# Calculated volume per atom, density and minimum direct gap for crystals of three elements

We report the volume per atom, density and minimum direct gap of 11 crystals of three elements. All values were computed with WC in Quantum ESPRESSO.

| crystal | volume per atom (Å³) | density (g/cm³) | minimum direct gap (eV) |
|---|---|---|---|
| Mg2ZnO3 (Immm) | 9.503 | 4.717 | 3.49 |
| CdAl2O4 (spinel) | 10.599 | 5.156 | 2.66 |
| MgZnO2 (P-6m2) | 11.199 | 4.511 | 1.89 |
| MgZnO2 (P-4m2) | 11.839 | 4.267 | 1.87 |
| VCoSi (half-Heusler) | 12.917 | 5.912 | 1.03 |
| LiTaO3 (Cmcm) | 14.023 | 5.586 | 3.75 |
| YNiSb (half-Heusler) | 20.612 | 7.233 | 1.24 |
| CdZnS2 (Pmn2_1) | 21.841 | 4.598 | 1.34 |
| ZnCdTe2 (Pmn2_1) | 31.103 | 5.779 | 0.80 |
| CsK2P (Heusler) | 32.611 | 3.082 | 1.28 |
| CsK2Sb (Heusler) | 39.139 | 3.531 | 1.06 |

In most cases, the crystals with a larger minimum direct gap have a smaller volume per atom. The trend does not hold for LiTaO3 and MgZnO2 (P-6m2). LiTaO3 has a minimum direct gap of 3.75 eV, which is larger than the 1.89 eV of MgZnO2 (P-6m2). Its volume per atom of 14.023 Å³ is still larger than the 11.199 Å³ of MgZnO2 (P-6m2).